Table of band gap, ionisation energy and electron affinity for films that contain tellurium

For 6 films that contain tellurium, the band gap, ionisation energy and electron affinity were calculated with LDA in CP2K 2026.2 and are given in the table. The crystal structures were relaxed beforehand with HSE06.

```json
[
  {"crystal": "GeSn4Te5(100)", "crystal structure": "I4", "film": "4.9 Å", "band gap (eV)": 0.57, "ionisation energy (eV)": 4.651, "electron affinity (eV)": 4.1},
  {"crystal": "Zn4CdTeSe4(010)", "crystal structure": "Imm2", "film": "8.2 Å", "band gap (eV)": 1.09, "ionisation energy (eV)": 5.196, "electron affinity (eV)": 4.1},
  {"crystal": "HgZnTe2(110)", "crystal structure": "I-42d", "film": "6.7 Å", "band gap (eV)": 1.30, "ionisation energy (eV)": 5.262, "electron affinity (eV)": 4.0},
  {"crystal": "MgHgTe2(110)", "crystal structure": "I-42d", "film": "11.4 Å", "band gap (eV)": 1.31, "ionisation energy (eV)": 5.506, "electron affinity (eV)": 4.2},
  {"crystal": "Zn2Cd3Te3S2(11-20)", "crystal structure": "R3m", "film": "8.5 Å", "band gap (eV)": 1.46, "ionisation energy (eV)": 5.592, "electron affinity (eV)": 4.1},
  {"crystal": "MgTe(11-20)", "crystal structure": "NiAs type", "film": "8.4 Å", "band gap (eV)": 1.46, "ionisation energy (eV)": 6.144, "electron affinity (eV)": 4.7}
]
```

The highest ionisation energy in the table belongs to MgTe(11-20) (6.144 eV), the lowest to GeSn4Te5(100) (4.651 eV). On the whole, sorting by band gap also sorts by ionisation energy, with some departures.